**Calculated change in volume per atom and distance to the site's neighbours, point defects in crystals that contain mercury**

We calculate change in volume per atom and distance to the site's neighbours for 13 point defects in crystals that contain mercury with MACE-MPA-0, running MACE, and list the results below.

```
crystal     crystal structure                                              defect  change in volume (%)  mean distance to neighbours (Å)
Cu2HgSiS4              Pmn2_1                          Ga-doped, cell of 32 atoms                 -1.76                            2.405
BeCd2HgSe4               Pmm2                           P-doped, cell of 32 atoms                 -1.08                            2.381
CdHg5Te6                   P1                                            16.7% Bi                 -0.81                            2.996
HgPt5P                 P4/mmm                          Ir-doped, cell of 28 atoms                 -0.27                            2.878
CdHgTeS                 P-4m2                                            12.5% Ga                 -0.83                            2.547
HgTe              zinc blende                          Bi-doped, cell of 32 atoms                  0.17                            2.866
K4HgP2                   R-3m  6.25% Ba, +0.8% biaxial strain in the (0001) plane                  0.83                            3.583
HgGeN2                   P3m1                                            11.1% Li                 -1.98                            2.112
Hg2TeS                  P-4m2     25% Br, −0.5% biaxial strain in the (001) plane                  3.48                            3.029
ZnHgS2                   P3m1                          Ga-doped, cell of 36 atoms                  0.50                            2.366
MgHgS2                  P-4m2                          Al-doped, cell of 32 atoms                 -1.90                            2.303
Zn5Hg3Se8                  Pm                                            6.25% As                  0.02                            2.487
HgCdSe2                Pmn2_1                                              25% Al                 -1.77                            2.472
```

We see a general tendency for a larger distance to the site's neighbours to go with a larger change in volume per atom. CdHgTeS with 12.5% Ga and Ga-doped ZnHgS2 do not fit the tendency. With the larger distance to the site's neighbours (2.547 Å against 2.366 Å), CdHgTeS with 12.5% Ga still has the smaller change in volume per atom (-0.83 % against 0.50 %).